Crystals that contain tin: density of states near the Fermi level and formation energy

The table below lists the density of states near the Fermi level and formation energy of 10 crystals that contain tin, all of which were calculated with revTPSS in VASP 6.6.1.

```
crystal            DOS within 0.2 eV of the Fermi level (states/eV per atom)  formation energy (eV/atom)
Si4GeSn3 (Cmm2)                                                         0.04                        0.14
SiGe4Sn5 (Cm)                                                           0.06                        0.06
AgSn (CsCl type)                                                        0.35                        0.02
AgSn (NiAs type)                                                        0.36                        0.00
AgSn (R-3m)                                                             0.32                       -0.03
SnSb (rock salt)                                                        0.44                       -0.05
InSn (R-3m)                                                             0.47                       -0.06
SnP (rock salt)                                                         0.32                       -0.09
Mn2FeSnC (P4/mmm)                                                       0.81                       -0.10
Ni2Sn (P6_3/mmc)                                                        0.60                       -0.23
```

The two ends of the range of density of states near the Fermi level are Mn2FeSnC, with the highest density of states near the Fermi level of 0.81 states/eV per atom, and Si4GeSn3, with the lowest density of states near the Fermi level of 0.04 states/eV per atom. Crystals with a higher density of states near the Fermi level tend to have a lower formation energy, although this is a general tendency and not a strict rule. AgSn (NiAs type) does not follow this trend, however: its density of states near the Fermi level is higher than that of SnP (0.36 states/eV per atom against 0.32 states/eV per atom), yet its formation energy, 0.00 eV/atom, is higher than the -0.09 eV/atom of SnP.